Calculated values of formation energy, lattice parameter a and band gap follow for 10 crystals of space group R3 that contain oxygen. Method: PBE. Program: SIESTA.

```
crystal,formation energy (eV/atom),a (Å),band gap (eV)
ScTiBi2O6,-2.2296,5.7983,0.0
Sc2TiBiO6,-2.7981,5.5118,0.0
MgHf2ZnO6,-3.0353,5.3379,4.1
LaScAl2O6,-3.2441,5.2920,4.4
TiRu2BiO6,-1.4101,5.2716,0.0
LiNbWO6,-2.4171,5.2524,2.7
LuScAl2O6,-3.2501,5.2002,4.8
Mg2TiGeO6,-2.5289,5.0992,3.1
Ti3VO6,-2.9232,5.0740,0.0
Ti2CrNiO6,-2.4266,5.0550,0.0
```

No clear link between the lattice parameter a and the formation energy appears in these results. For crystals that contain bismuth (3 of them), the average lattice parameter a is 5.5272 Å. For the others it is 5.1872 Å. Expect the PBE band gaps to be smaller than measured gaps, as is usual for this method.